Crystals that contain magnesium: bulk modulus and volume per atom

The table lists bulk modulus and volume per atom for 7 crystals that contain magnesium. All values were calculated with PBEsol in VASP.

<table>
<tr><th>crystal</th><th>bulk modulus (GPa)</th><th>volume per atom (Å³)</th></tr>
<tr><td>MgCoF4 (Cmmm)</td><td>109.3</td><td>11.18</td></tr>
<tr><td>MgAl2AgAu2 (P-3m1)</td><td>108.2</td><td>16.54</td></tr>
<tr><td>MgAlSi (P4/nmm)</td><td>65.2</td><td>17.83</td></tr>
<tr><td>LiMg2 (P-62m)</td><td>29.6</td><td>21.31</td></tr>
<tr><td>Ca3MgSe4 (Pm-3m)</td><td>54.3</td><td>24.23</td></tr>
<tr><td>Mg2SeS (Cm)</td><td>52.9</td><td>24.26</td></tr>
<tr><td>K4Mg4SbAs3 (I4mm)</td><td>27.1</td><td>27.72</td></tr>
</table>

A higher bulk modulus mostly goes with a smaller volume per atom here. Against this trend, the volume per atom of Ca3MgSe4 (24.23 Å³) is larger than that of LiMg2 (21.31 Å³), even though the bulk modulus of Ca3MgSe4 (54.3 GPa) is higher than that of LiMg2 (29.6 GPa). K4Mg4SbAs3 has the largest volume per atom in the table, at 27.72 Å³. MgCoF4 has the smallest, at 11.18 Å³.